Computed maximum zone-centre phonon frequency without LO shift and Young's modulus of crystals that contain copper

The values of maximum zone-centre phonon frequency without LO shift and Young's modulus shown here for 8 crystals that contain copper come from SG4 calculations carried out in VASP 6.6.1.

```
crystal     structure  max. phonon at Γ, no LO shift (cm⁻¹)  Young's modulus (GPa)
Sc2GaCu        P4/mmm                                 270.9                 120.71
ScCuSe2         I-42d                                 282.4                  15.70
Ga3CuP2Te2      P-4m2                                 340.5                  88.64
AlCuTe2        Pmn2_1                                 347.3                  58.61
Ga3CuP2Se2      P-4m2                                 364.8                  98.26
Ga3CuP2S2       P-4m2                                 384.1                 109.01
InCu2BSe4         I-4                                 538.1                  78.75
Ba2Cu2O3         C2/m                                 757.9                  46.94
```

Of all the entries, Ba2Cu2O3 comes out with the highest maximum zone-centre phonon frequency without LO shift (757.9 cm⁻¹) and Sc2GaCu with the lowest maximum zone-centre phonon frequency without LO shift (270.9 cm⁻¹). We see no consistent pattern between the maximum zone-centre phonon frequency without LO shift and the Young's modulus among these entries. In Ga3CuP2S2 384.1 cm⁻¹, Ga3CuP2Se2 364.8 cm⁻¹, Ga3CuP2Te2 340.5 cm⁻¹, where only one element moves down its group of the periodic table, the maximum zone-centre phonon frequency without LO shift goes down each time. Averaged over the 4 entries that contain gallium, the maximum zone-centre phonon frequency without LO shift comes to 340.1 cm⁻¹, against 481.4 cm⁻¹ for the remaining crystals.